### Calculated maximum shift of a host atom and outward shift of the neighbours of point defects in crystals that contain antimony

Calculated values of maximum shift of a host atom and outward shift of the neighbours are given below for 13 point defects in crystals that contain antimony. All calculations used PET-OMat-S and were run in UPET.

\begin{tabular}{lrrrr}
\hline
crystal & crystal structure & defect & max. shift of a host atom (Å) & mean outward shift of neighbours (Å) \\
\hline
TaRuSb & half-Heusler & Ru-on-Sb antisite, cell of 24 atoms & 0.091 & -0.09 \\
InAlSb2 & P3m1 & In-on-Sb antisite (next to 1 Al and 3 In), cell of 36 atoms & 0.118 & -0.02 \\
In4Sb3As & P-43m & Sb-on-As antisite, cell of 32 atoms & 0.148 & 0.15 \\
In4Sb2AsP & Pm & As-on-Sb antisite (site 2 of 2), cell of 32 atoms & 0.151 & -0.13 \\
Pd2BiSb & P-6m2 & Sb vacancy, cell of 31 atoms & 0.156 & 0.15 \\
GeBiSbTe4 & – & Te vacancy (next to 3 Bi), sheet, cell of 27 atoms & 0.159 & -0.08 \\
Ga2SbAs & P-4m2 & Ga-on-Sb antisite, +2.4\% biaxial strain in the (001) plane, cell of 32 atoms & 0.168 & -0.16 \\
Ga5SbAs2P2 & R3m & Sb-on-As antisite (site 1 of 2), cell of 30 atoms & 0.183 & 0.13 \\
Al2Ga3Sb5 & R3m & Sb-on-Ga antisite (site 1 of 3), cell of 30 atoms & 0.259 & 0.25 \\
Al3Ga2In2Sb7 & R3m & In vacancy (site 1 of 2), cell of 41 atoms & 0.514 & -0.46 \\
Al2Ga2SbAs3 & R3m & As vacancy (site 3 of 3), cell of 31 atoms & 0.631 & -0.13 \\
Al2SbAs & C222 & Sb vacancy (site 1 of 2), cell of 23 atoms & 0.676 & -0.13 \\
BiSb3Te3Se3 & – & Se-on-Sb antisite (next to 3 Se and 3 Te), sheet, cell of 20 atoms & 0.942 & 0.12 \\
\hline
\end{tabular}

At the top of the range for maximum shift of a host atom is the Se-on-Sb antisite in BiSb3Te3Se3, with 0.942 Å. At the bottom is the Ru-on-Sb antisite in TaRuSb, with 0.091 Å. In this table there is no clear relationship between maximum shift of a host atom and outward shift of the neighbours.